### Crystals with the zinc-blende structure, with calculated density and lattice parameter a

Listed below are 9 crystals with the zinc-blende structure with their density and lattice parameter a, as calculated with rev-vdW-DF2 in VASP 6.6.1. The mean atomic mass was not a calculated result. It followed directly from the chemical formula.

| crystal | density (g/cm³) | a (Å) | mean atomic mass (u) |
|---|---|---|---|
| HgTe | 7.6 | 6.60 | 164.09 |
| HgSe | 7.7 | 6.22 | 139.78 |
| HgS | 7.3 | 5.96 | 116.33 |
| GaSb | 5.4 | 6.17 | 95.74 |
| EuS | 4.6 | 6.44 | 92.01 |
| SmS | 4.6 | 6.42 | 91.21 |
| GaAs | 5.1 | 5.72 | 72.32 |
| BeTe | 5.0 | 5.65 | 68.31 |
| GaF | 3.3 | 5.62 | 44.36 |

The table showed a tendency for crystals of larger lattice parameter a to have a higher mean atomic mass. Not every crystal followed this tendency. SmS, with a lattice parameter a of 6.42 Å, had a larger lattice parameter a than HgS (5.96 Å), yet its mean atomic mass of 91.21 u was lower than the 116.33 u of HgS. Another exception was found for EuS and HgSe. Although EuS had the larger lattice parameter a, at 6.44 Å compared with 6.22 Å for HgSe, its mean atomic mass (92.01 u) was lower than that of HgSe (139.78 u). The largest lattice parameter a was calculated for HgTe, at 6.60 Å, and the smallest lattice parameter a for GaF, at 5.62 Å.